### Work function and density of states near the Fermi level for a set of films with (001) faces

Values of work function and density of states near the Fermi level were computed with optB86b-vdW in VASP for 12 films with (001) faces. They are listed below. The calculations used crystal structures relaxed with PBEsol.

| crystal | crystal structure | film | work function (eV) | DOS within 0.2 eV of the Fermi level (states/eV per atom) |
|---|---|---|---|---|
| Mg3Cu2O5(001) | – | 10 Å, Cu at the surface | 5.546 | 0.5 |
| VNi2(001) | Immm | 11.3 Å | 5.091 | 1.2 |
| Ru2Si(001) | Pnma | 7.4 Å | 4.837 | 1.0 |
| Ni3PtSi4(001) | – | 11 Å, Pt at the surface | 4.765 | 0.3 |
| NiCu4Ag2(001) | – | 8 Å, Ag at the surface | 4.601 | 0.4 |
| Al4CuRh(001) | – | 13 Å, Rh at the surface | 4.550 | 0.4 |
| Ta3Si2Ge4(001) | C2 | 6.7 Å | 4.455 | 0.9 |
| ZrAlCu(001) | – | 11 Å, Al at the surface | 4.225 | 0.5 |
| Zr2Cu(001) | – | 11 Å, Zr at the surface | 4.164 | 1.6 |
| TiAl(001) | C2/m | 17.3 Å | 3.953 | 0.8 |
| Ti2N(001) | I4_1/amd | 6.6 Å | 3.738 | 0.7 |
| YSe(001) | rock salt | 8.5 Å | 2.764 | 0.4 |

The density of states near the Fermi level is highest for Zr2Cu(001) (1.6 states/eV per atom) and lowest for Ni3PtSi4(001) (0.3 states/eV per atom). Comparing the work function with the density of states near the Fermi level for these crystals gives no clear relation. Ru2Si(001) and Ni3PtSi4(001) have nearly the same work function (4.837 eV and 4.765 eV) but clearly different densities of states near the Fermi level (1.0 states/eV per atom and 0.3 states/eV per atom).